We report elastic constant C12 and shear modulus of 20 crystals of four elements, all computed with PET-OMat-S using UPET 0.3.1.

| crystal | structure | C12 (GPa) | shear modulus (GPa) |
|---|---|---|---|
| ZrTaW2Mo4 | R-3m | 169.0 | 84 |
| Al4CoNi2Ag | P4/mmm | 56.3 | 52 |
| Ba2HgTeO6 | Fm-3m | 84.4 | 33 |
| TiTa2Co8Mo | P3m1 | 129.1 | 96 |
| CaZrNi6B | P4mm | 98.2 | 42 |
| ScTaPd2Ge2 | R3m | 102.1 | 42 |
| Cs3K3ZnSe4 | P6_3mc | 13.5 | 7 |
| Hg5TeSeS3 | R3m | 33.3 | 14 |
| Sc4MnZnSe8 | F-43m | 48.7 | 23 |
| Mg2Pb3Se2S3 | R3m | 37.1 | 27 |
| Mg2Cd4SeS5 | P3m1 | 42.7 | 17 |
| CeCo2GeSn | I4mm | 61.0 | 39 |
| V2GaNiN | P4/mmm | 107.1 | 66 |
| BaZrP2O8 | P-3m1 | 74.0 | 37 |
| BaZrFe2O6 | P4/mmm | 123.6 | 54 |
| CoNi4Cu2Pt | P3m1 | 146.5 | 73 |
| HfTi4CN4 | R3m | 142.2 | 159 |
| Al4As2PN | P-42m | 66.8 | 50 |
| CdMoSnO6 | P312 | 122.3 | 37 |
| Al4Co2NiPt | P4/mmm | 106.2 | 68 |

The elastic constant C12 is highest for ZrTaW2Mo4, at 169.0 GPa, and lowest for Cs3K3ZnSe4, at 13.5 GPa. A higher shear modulus tends to go with a higher elastic constant C12. Al4CoNi2Ag and CdMoSnO6 run against this trend. The shear modulus of Al4CoNi2Ag is higher (52 GPa against 37 GPa), but its elastic constant C12 is lower (56.3 GPa against 122.3 GPa).